Computed formation energy and mean nearest-neighbour distance across crystals of space group I-42m

Here are 10 crystals of space group I-42m with their formation energy and mean nearest-neighbour distance, all calculated with LDA in CP2K.

```
crystal	formation energy (eV/atom)	mean nearest-neighbour distance (Å)
KLaTi2O6	-3.385	2.0615
Zr3SnO8	-3.312	2.0202
ScTi2AgO6	-2.901	2.0076
Ti2InAgO6	-2.372	2.0130
KLaSn2O6	-2.325	2.1392
Mg2AlAgS4	-1.157	2.3233
Mg2ZnCdS4	-1.113	2.3664
Rb2GaInSe4	-0.927	2.6888
GaIn3Se4	-0.439	2.6536
CsAg2SbTe4	-0.134	2.8695
```

Crystals with a higher formation energy mostly have a larger mean nearest-neighbour distance as well, though not without exception. Against this tendency, ScTi2AgO6 has a higher formation energy than KLaTi2O6 (−2.901 eV/atom against −3.385 eV/atom) and yet a smaller mean nearest-neighbour distance (2.0076 Å against 2.0615 Å).